I calculated lattice parameter a and shear modulus for 7 crystals of space group P2_1 with PET-OMat-S+D3(BJ), using UPET. The results are collected in the table below.

| crystal | a (Å) | shear modulus (GPa) |
|---|---|---|
| AlInBN3 | 5.3237 | 129 |
| HfVO4 | 4.9420 | 104 |
| AlInAsN3 | 5.4548 | 56 |
| Co2SbAsS2 | 5.6458 | 89 |
| ScAlInN3 | 5.8884 | 63 |
| YAlInN3 | 6.0541 | 53 |
| ScGaInN3 | 5.9359 | 57 |

Crystals with a higher shear modulus mostly have a smaller lattice parameter a. ScAlInN3 and AlInAsN3 are an exception. ScAlInN3 has the higher shear modulus (63 GPa against 56 GPa). Yet its lattice parameter a is larger, at 5.8884 Å against 5.4548 Å. The largest value of lattice parameter a in this set, 6.0541 Å, is that of YAlInN3. The smallest, 4.9420 Å, is that of HfVO4.